This table holds longitudinal speed of sound, formation energy and bulk modulus for 15 crystals that contain sulfur, all calculated in SevenNet at the SevenNet-0+D3(BJ) level.

| crystal | longitudinal speed of sound (km/s) | formation energy (eV/atom) | bulk modulus (GPa) |
|---|---|---|---|
| Li8Ge2SO7 (Pm) | 6.3 | -1.944 | 71.9 |
| Mg5SeS4 (Imm2) | 5.9 | -1.445 | 55.4 |
| CuBSeS (P-4) | 5.4 | -0.297 | 105.6 |
| Zn5SeS4 (Imm2) | 5.0 | -0.830 | 73.9 |
| Mg2Zn3Cd2S7 (R3m) | 5.0 | -0.974 | 64.4 |
| K3NaS2O8 (P-3m1) | 4.9 | -2.021 | 36.7 |
| NaYSO (Pmm2) | 4.4 | -2.154 | 44.0 |
| ZnIn2Se2S2 (Cmm2) | 3.5 | -0.649 | 38.4 |
| Li3PSe2S2 (Fmm2) | 3.5 | -0.892 | 27.2 |
| Cd4TeSeS2 (P3m1) | 3.5 | -0.550 | 49.6 |
| Li3PSe3S (Cm) | 3.1 | -0.829 | 24.7 |
| In2HgS4 (I-4) | 3.1 | -0.534 | 32.3 |
| Cs2CdS2O6 (R-3m) | 3.0 | -1.650 | 30.9 |
| In4Te3S3 (P1) | 2.6 | -0.424 | 25.5 |
| Hf4SN4O (Cm) | 2.5 | -1.755 | 23.3 |

- Bulk modulus and longitudinal speed of sound tend to rise together: where bulk modulus is higher, longitudinal speed of sound is usually higher.
- The tendency does not hold for Cd4TeSeS2 and K3NaS2O8. Despite a higher bulk modulus (49.6 GPa against 36.7 GPa), Cd4TeSeS2 has a lower longitudinal speed of sound, 3.5 km/s against 4.9 km/s.
- The same break in the trend shows for Zn5SeS4 and Mg5SeS4. The bulk modulus of Zn5SeS4 is higher, 73.9 GPa against 55.4 GPa, while its longitudinal speed of sound (5.0 km/s) is lower than that of Mg5SeS4 (5.9 km/s).
- Averaged over the 3 crystals that contain indium, longitudinal speed of sound is 3.1 km/s. Over the remaining crystals it is 4.4 km/s.